Below are calculated bulk modulus, volume per atom and maximum zone-centre phonon frequency without LO shift for 12 crystals that contain lead. The values come from PBEsol calculations run in the unnamed code.

```
crystal	bulk modulus (GPa)	volume per atom (Å³)	max. phonon at Γ, no LO shift (cm⁻¹)
MgCdPb2P4 (I-4)	54.8	26.36	352.37
SiGePb (C2/m)	53.6	26.84	403.34
Hf2SnPbO6 (P4/mmm)	176.5	13.91	773.35
SnPb2S3 (P-3m1)	59.8	25.02	234.28
SiSn2PbO8 (Cmmm)	193.0	11.40	756.38
ZnNiPb2 (P-3m1)	69.0	20.66	202.31
Ge7Pb (Pmm2)	58.3	24.85	273.68
In3Pb (Cmmm)	45.1	26.78	106.67
Ru4Si3Pb (R3)	193.6	14.39	404.56
Pb3SeS2 (P-3m1)	57.6	26.58	227.73
SnPb3O (Pm-3m)	61.2	24.99	93.45
RuPbO3 (cubic perovskite)	189.6	12.13	552.92
```

- Crystals with a higher bulk modulus tend to have a smaller volume per atom.
- Compare Ru4Si3Pb and RuPbO3: bulk modulus 193.6 GPa and 189.6 GPa, volume per atom 14.39 Å³ and 12.13 Å³. Despite the higher bulk modulus, Ru4Si3Pb has the larger volume per atom.
- Crystals that contain oxygen, 4 in total, average 15.61 Å³ in volume per atom. The remaining crystals average 23.93 Å³.
- The largest volume per atom belongs to SiGePb and the smallest volume per atom to SiSn2PbO8.